Table of layer spacing, mean nearest-neighbour distance and energy above the bulk, sheets that contain titanium

This entry records calculated layer spacing, mean nearest-neighbour distance and energy above the bulk for 13 sheets that contain titanium. All values were obtained with rVV10 as implemented in the unnamed plane-wave code.

| crystal | form | layer spacing (Å) | mean nearest-neighbour distance (Å) | energy above the bulk (J/m²) |
|---|---|---|---|---|
| TiS5 | 2 layers | 6.43 | 2.2863 | 0.348 |
| ZrTiP2Cl2 | 2 layers | 6.01 | 2.5083 | 0.371 |
| Zr3TiTe8 | 2 layers | 6.98 | 2.8773 | 0.402 |
| TiTeS | 4 layers | 6.32 | 2.5594 | 0.434 |
| TiGeO3 | 2 layers | 6.39 | 1.9290 | 0.313 |
| TiSeS | 2 layers | 5.97 | 2.4849 | 0.443 |
| Hf2TiSe4S2 | 2 layers | 6.07 | 2.5850 | 0.412 |
| Ti2Te2C | 3 layers | 6.65 | 2.4006 | 0.474 |
| TiFeI6 | 2 layers | 6.59 | 2.7879 | 0.343 |
| Ti2PbBiO6 | 2 layers | 6.37 | 2.0208 | 0.401 |
| TiSe2 | 3 layers | 6.28 | 2.5827 | 0.409 |
| Ti2TaSe6 | 2 layers | 6.19 | 2.5881 | 0.463 |
| HfTiSe2S2 | 3 layers | 6.00 | 2.5246 | 0.417 |

Comparing the mean nearest-neighbour distance with the energy above the bulk across the table reveals no clear pattern. Of the crystals in the table, Zr3TiTe8 has the largest mean nearest-neighbour distance (2.8773 Å) and TiGeO3 the smallest (1.9290 Å).